### How crystals of space group Pmn2_1 that contain nitrogen compare: lattice parameter c and lattice parameter b

Here are 11 crystals of space group Pmn2_1 that contain nitrogen with their lattice parameter c and lattice parameter b. None of these numbers were measured. They come from PBEsol calculations run in the unnamed code.

```
crystal,c (Å),b (Å)
InAlN2,5.29,5.8414
Ga2PN,5.70,6.1584
SiCN2,6.15,4.4342
ZrHfN,5.26,5.4069
ZrTiN,5.15,5.1496
ScInN2,4.91,6.9053
Al2PN,5.50,6.1950
HfTiN,5.07,5.1522
In2PN,6.19,6.7529
GaInN2,4.72,6.7496
TiWN,4.68,5.1922
```

In2PN has the largest lattice parameter c in the table, at 6.19 Å. TiWN has the smallest, at 4.68 Å. In this set, the lattice parameter b does not track the lattice parameter c. The two seem unrelated. Look at Al2PN 5.50 Å, Ga2PN 5.70 Å, In2PN 6.19 Å. Only one element changes, down a single group, and the lattice parameter c goes up every time. The 3 crystals that contain phosphorus have a mean lattice parameter c of 5.80 Å. The others average 5.15 Å.